# Formation energy, volume per atom and maximum atomic spin moment in crystals that contain oxygen

Below are formation energy, volume per atom and maximum atomic spin moment for 9 crystals that contain oxygen. The values come from PBE+U calculations run in VASP 6.6.1. Unlike the other columns, the mean atomic mass needs no calculation. The formula fixes it.

```
crystal,mean atomic mass (u),formation energy (eV/atom),volume per atom (Å³),max. spin moment of an atom (μB)
Li2Ti7Cr2O19 (C2/m),25.23,-3.074,11.8,2.22
Na2Ti7Cr2O19 (C2/m),26.30,-3.030,11.8,2.21
Na2Co2SeO6 (C2/m),30.80,-1.487,11.7,2.69
Mn2CrO4 (Cc),32.27,-2.186,11.5,4.56
Ca3YCrO6 (R-3c),32.47,-3.212,13.0,2.87
V3Cu3O8 (R-3m),33.68,-1.803,10.9,1.31
Mn9Ag2O19 (C2/m),33.81,-1.539,11.6,3.82
Co5CuO8 (R-3m),34.73,-1.292,9.8,2.60
NaTaNiO4 (P4_322),46.66,-2.463,12.2,1.80
```

Of all entries, Mn2CrO4 shows the largest maximum atomic spin moment (4.56 μB) and V3Cu3O8 the smallest (1.31 μB). Across these crystals, formation energy does not follow maximum atomic spin moment in any clear way.